### Formation energy, density and mean nearest-neighbour distance in crystals of four elements, computed values

We ran rev-vdW-DF2 calculations in Quantum ESPRESSO 7.5 for 12 crystals of four elements. The table shows the resulting formation energy, density and mean nearest-neighbour distance. The mean atomic mass is taken from the formula. It is not a result of the calculations.

| crystal | structure | formation energy (eV/atom) | mean atomic mass (u) | density (g/cm³) | mean nearest-neighbour distance (Å) |
|---|---|---|---|---|---|
| GaInGe2S5 | P3m1 | −0.49 | 54.5 | 4.44 | 2.57 |
| Si3GeSn2C4 | R3m | 0.24 | 44.2 | 4.95 | 2.03 |
| ZnGeSeS | Amm2 | −0.27 | 62.3 | 5.10 | 2.57 |
| MoSn3Te4Se4 | P3m1 | −0.10 | 106.5 | 6.60 | 2.83 |
| TiPtSe3S | C2/m | −0.77 | 85.3 | 6.65 | 2.44 |
| InGeBiTe4 | R3m | −0.18 | 129.5 | 6.86 | 2.97 |
| Ti2WMoTe8 | P-6m2 | −0.35 | 116.4 | 7.34 | 2.76 |
| TiWMo2Te8 | P3m1 | −0.28 | 120.4 | 7.68 | 2.74 |
| AgBiNCl | R3m | 0.08 | 91.6 | 7.76 | 2.52 |
| AlPd3Pb2Br2 | Imm2 | −0.35 | 115.1 | 7.85 | 2.70 |
| WMoTeSe3 | P3m1 | −0.48 | 107.4 | 8.21 | 2.57 |
| Re4Te5SeS2 | P3m1 | 0.08 | 127.2 | 9.60 | 2.59 |

- Compare the mean nearest-neighbour distance and mean atomic mass columns. Mostly, where the mean nearest-neighbour distance is larger, the mean atomic mass is higher too.
- Compare MoSn3Te4Se4 (mean nearest-neighbour distance 2.83 Å, mean atomic mass 106.5 u) with Re4Te5SeS2 (mean nearest-neighbour distance 2.59 Å, mean atomic mass 127.2 u). MoSn3Te4Se4 has the larger mean nearest-neighbour distance, yet the lower mean atomic mass.
- GaInGe2S5 and TiPtSe3S are also an exception. GaInGe2S5 has the larger mean nearest-neighbour distance (2.57 Å against 2.44 Å). But its mean atomic mass is lower: 54.5 u against 85.3 u.